Calculated density of states near the Fermi level and mean nearest-neighbour distance for crystals that contain tellurium

The numbers below are calculated, not measured. They give density of states near the Fermi level and mean nearest-neighbour distance for 13 crystals that contain tellurium, from r2SCAN runs in VASP. Keep in mind that some of these crystals exist only on paper. The calculations do not tell us whether all of them can be made.

| crystal | structure | DOS within 0.2 eV of the Fermi level (states/eV per atom) | mean nearest-neighbour distance (Å) |
|---|---|---|---|
| Zn2Cd2TeS3 | Pmmm | 0.1 | 2.6539 |
| AsTe | NiAs type | 0.6 | 2.9699 |
| CdHg4Te3Se2 | C2/m | 0.4 | 2.8961 |
| CoPb2TeO6 | Fm-3m | 0.6 | 2.1121 |
| ZnPb2TeSe2 | I4/mmm | 0.1 | 2.8176 |
| HgSn2Pb2Te5 | P4mm | 0.3 | 3.0988 |
| Nb5Te4 | I4/m | 0.6 | 2.8115 |
| Hg3Te2Se | C222 | 0.0 | 2.7536 |
| GaIn2Te2Se | Immm | 0.3 | 2.9232 |
| Cu2TeSe | P-6m2 | 0.6 | 2.6354 |
| Zr6FeTe2 | P-62m | 0.8 | 2.8084 |
| Sc6FeTe2 | P-62m | 1.0 | 2.8174 |
| Cd2Sn2TeS3 | Pmmm | 0.2 | 2.8333 |

In this set, mean nearest-neighbour distance and density of states near the Fermi level look unrelated. HgSn2Pb2Te5 has the largest mean nearest-neighbour distance, at 3.0988 Å. CoPb2TeO6 has the smallest, at 2.1121 Å.